For 9 crystals of the CdI2 type, the table gives the Young's modulus and lattice parameter a as calculated with PET-OMat-S+D3(BJ). The calculations were run in UPET. The mean atomic mass follows from the formula of each crystal, so it is known before any calculation is run.

| crystal | mean atomic mass (u) | Young's modulus (GPa) | a (Å) |
|---|---|---|---|
| BaCl2 | 69 | 36.7 | 4.7653 |
| MgI2 | 93 | 28.2 | 4.1225 |
| ZrSe2 | 83 | 70.8 | 3.7424 |
| SnS2 | 61 | 57.2 | 3.6699 |
| MgCl2 | 32 | 38.2 | 3.6198 |
| VCl2 | 41 | 31.9 | 3.6048 |
| SiSe2 | 62 | 70.4 | 3.4828 |
| SiS2 | 31 | 74.5 | 3.2711 |
| SiO2 | 20 | 162.9 | 2.6913 |

Across most of the table, the crystals with a larger lattice parameter a are the ones with a lower Young's modulus. VCl2 and ZrSe2 are one counterexample. The lattice parameter a of ZrSe2 (3.7424 Å) is larger than that of VCl2 (3.6048 Å), but the Young's modulus of ZrSe2 (70.8 GPa) is higher than that of VCl2 (31.9 GPa). The Young's modulus decreases at each step of the series SiO2 162.9 GPa, SiS2 74.5 GPa, SiSe2 70.4 GPa. In this series, one element moves down a group while the rest stay the same.